Crystals of space group Fm-3m that contain oxygen and their calculated minimum direct gaps

Listed here are 9 crystals of space group Fm-3m that contain oxygen with their minimum direct gaps, calculated at the HSE06@PBE level using GPAW 26.7.0. All structures had first been relaxed using PBEsol. The mean atomic mass follows directly from the formula and does not depend on the calculations.

```
crystal    minimum direct gap (eV)  mean atomic mass (u)
NaSr2BrO6                     2.87                 37.41
Mg2TaAlO6                     3.21                 35.25
Ba2MgSO6                      3.42                 42.70
Li2TaNbO6                     3.84                 38.37
Ca2LaNbO6                     4.61                 40.80
Ba2CaTeO6                     5.09                 53.83
Ba2YTaO6                      5.23                 64.05
Ba2ZrGeO6                     5.84                 53.45
Sr2ZrSnO6                     5.99                 48.12
```

The table shows a general trend of larger minimum direct gaps in crystals with higher mean atomic masses. Compared with Sr2ZrSnO6, Ba2CaTeO6 has a higher mean atomic mass, 53.83 u against 48.12 u. Its minimum direct gap, however, is smaller: 5.09 eV for Ba2CaTeO6 and 5.99 eV for Sr2ZrSnO6. Among these crystals, the minimum direct gap reaches its maximum of 5.99 eV for Sr2ZrSnO6 and its minimum of 2.87 eV for NaSr2BrO6.